# Computed work function, net spin moment per atom and density of states near the Fermi level, films that contain vanadium

This table holds work function, net spin moment per atom and density of states near the Fermi level of 7 films that contain vanadium, each computed with PBEsol using VASP.

| crystal | crystal structure | film | work function (eV) | net moment per atom (μB) | DOS within 0.2 eV of the Fermi level (states/eV per atom) |
|---|---|---|---|---|---|
| Sr2VO4(001) | I4/mmm | 18.9 Å | 1.8 | 0.10 | 0.4 |
| Ta2VN3(10-10) | – | 8 Å, V at the surface | 3.3 | 0.26 | 0.6 |
| V2AlGa4(100) | – | 9 Å, Al at the surface | 4.2 | 0.13 | 0.6 |
| Nb2VWO8(010) | Cmm2 | 10.2 Å | 4.3 | 0.16 | 0.4 |
| NbV2Pt2Si(110) | – | 8 Å, Nb at the surface | 4.3 | 0.29 | 1.1 |
| VSb2(101) | I4/mcm | 6.3 Å | 4.4 | 0.26 | 0.8 |
| VW2Si6(010) | Immm | 3.9 Å | 4.4 | 0.15 | 1.2 |

The density of states near the Fermi level and the work function tend to rise together, with some exceptions. The comparison between Ta2VN3(10-10) and Nb2VWO8(010) breaks the pattern. The density of states near the Fermi level is 0.6 states/eV per atom for Ta2VN3(10-10) and 0.4 states/eV per atom for Nb2VWO8(010), but the work function of Ta2VN3(10-10), 3.3 eV, is smaller than the 4.3 eV found for Nb2VWO8(010).